## On the Fermi velocity and net spin moment per atom of crystals that contain iron

In the table that follows, 10 crystals that contain iron are listed together with their Fermi velocity and net spin moment per atom, as calculated with PBEsol in SIESTA. Prior to these calculations, the structures had been relaxed with PBE.

```
crystal  structure  mean Fermi velocity (×10⁵ m/s)  net moment per atom (μB)
Fe2Ru         Fmmm                             3.3                      1.92
FeCo        P2_1/m                             3.2                      2.20
FeCoNi2     P4/mmm                             3.0                      1.42
Fe2CoNi       Cmmm                             3.0                      1.86
Fe2CoCu       Pmmm                             3.0                      1.70
MnFeCo2       Immm                             2.8                      2.18
FeCuSeO       P3m1                             2.3                      1.07
FeNi2Rh       P3m1                             2.1                      1.14
FeO      NiAs type                             1.9                      0.00
FeO       P4_2/mmc                             1.8                      1.17
```

At one end of the range lies FeCo, with a net spin moment per atom of 2.20 μB, and at the other end lies FeO (NiAs type), with a net spin moment per atom of 0.00 μB. The Fermi velocity and the net spin moment per atom are broadly related in the same sense, a higher Fermi velocity usually going with a larger net spin moment per atom. The tendency does not hold for FeCoNi2 and MnFeCo2. Here FeCoNi2 has the higher Fermi velocity (3.0 ×10⁵ m/s, against 2.8 ×10⁵ m/s for MnFeCo2), but its net spin moment per atom, 1.42 μB, is smaller than the 2.18 μB found for MnFeCo2.